Quantum ESPRESSO was used with PBEsol to calculate the minimum direct gap, surface energy and electron affinity of the 13 films with (11-20) faces tabulated below.

```
crystal,crystal structure,film,minimum direct gap (eV),surface energy (J/m²),electron affinity (eV)
Y2ScAlO6(11-20),R-3,8.2 Å,3.754,1.23,2.4
CaMgS2(11-20),R-3m,3.8 Å,2.648,0.73,2.4
AlN(11-20),P6_3/mmc,9.9 Å,2.095,2.12,2.7
CdPbSeS(11-20),R3m,6.1 Å,2.071,0.38,3.2
Ga2AsN(11-20),P3m1,3.6 Å,2.041,0.15,3.3
MgCd4Te2Se3(11-20),R3m,4.4 Å,2.084,0.27,3.6
AlGa4AsP4(11-20),R3m,3.9 Å,1.970,0.69,3.8
SnPb2Te2Se(11-20),P-3m1,8.9 Å,0.717,0.34,4.0
In5Sb2As3(11-20),R3m,8.9 Å,0.736,0.44,4.0
GeSn2Te2Se(11-20),P3m1,6.4 Å,0.541,0.43,4.2
MgAl2Si2(11-20),P-3m1,4.1 Å,0.665,0.96,4.3
Zn3Hg2SeS4(11-20),R3m,7.9 Å,1.566,0.29,4.4
Al2GaP3(11-20),P3m1,9.7 Å,1.090,0.97,4.7
```

Crystals with a larger electron affinity generally have a smaller minimum direct gap, although the pattern is not without exceptions. One counter-example is Zn3Hg2SeS4(11-20), whose electron affinity of 4.4 eV is larger than the 4.0 eV of SnPb2Te2Se(11-20). Even so, its minimum direct gap is larger, at 1.566 eV compared with 0.717 eV.